This entry collects Drude plasma energy, volume per atom, basal-plane phonon-limited resistivity at 300 K and basal-plane product of resistivity and mean free path of 10 crystals of two elements, each obtained with PBEsol in the unnamed code.

| crystal | Drude plasma energy (eV) | volume per atom (Å³) | basal-plane phonon-limited resistivity at 300 K (μΩ cm) | basal-plane product of resistivity and mean free path (×10⁻¹⁶ Ω m²) |
|---|---|---|---|---|
| Nb2W (P-3m1) | 7.851 | 16.8 | 9.2 | 6.02 |
| TiNb2 (CdI2 type) | 5.142 | 17.1 | 63.5 | 7.90 |
| TiAg3 (P4/mmm) | 5.379 | 16.5 | 19.2 | 7.76 |
| VNi3 (I4/mmm) | 3.869 | 10.8 | 14.1 | 11.90 |
| Ir3Mo (P-6m2) | 6.679 | 14.3 | 11.4 | 6.03 |
| KAu2 (P6/mmm) | 4.483 | 27.4 | 8.4 | 17.59 |
| BaMg4 (I4/mmm) | 5.005 | 31.0 | 23.1 | 11.59 |
| Ti2O (CdI2 type) | 3.628 | 11.9 | 33.7 | 22.37 |
| TiIr3 (I4/mmm) | 5.124 | 14.2 | 20.6 | 8.87 |
| NbS (WC type) | 6.254 | 15.2 | 20.2 | 9.36 |

BaMg4 has the largest volume per atom in the table (31.0 Å³), and VNi3 has the smallest volume per atom (10.8 Å³). In this set, volumes per atom and Drude plasma energies vary without any clear connection.